Crystals of space group Pmmm: calculated maximum atomic spin moments

The maximum atomic spin moments in this table belong to 13 crystals of space group Pmmm and result from calculations with WC in SIESTA 5.4.2. All calculations use geometries relaxed beforehand with PBE. The mean atomic mass is not a result of the calculations. It follows directly from the formula.

```
crystal,mean atomic mass (u),max. spin moment of an atom (μB)
FeCoNiRe,89.92,0.81
CoNi2Pt,92.85,1.84
Co2PdPt,104.84,1.92
MnRu3,89.54,2.14
Fe2NiPt,91.37,2.80
FeCoNiPd,69.97,2.91
FeNi2Pt,92.08,2.91
FeCo2Pt3,126.49,3.06
FeNi2Pt3,126.41,3.09
FePd2Pt3,142.32,3.17
FeNiPdPt,104.01,3.18
MnNi3,57.75,3.30
MnNi2Pt,91.85,3.44
```

The maximum atomic spin moment ranges from 0.81 μB for FeCoNiRe up to 3.44 μB for MnNi2Pt. If you sort by mean atomic mass, the maximum atomic spin moments come out with no clear pattern. CoNi2Pt and MnNi2Pt have nearly the same mean atomic mass (92.85 u and 91.85 u) but clearly different maximum atomic spin moments: 1.84 μB and 3.44 μB.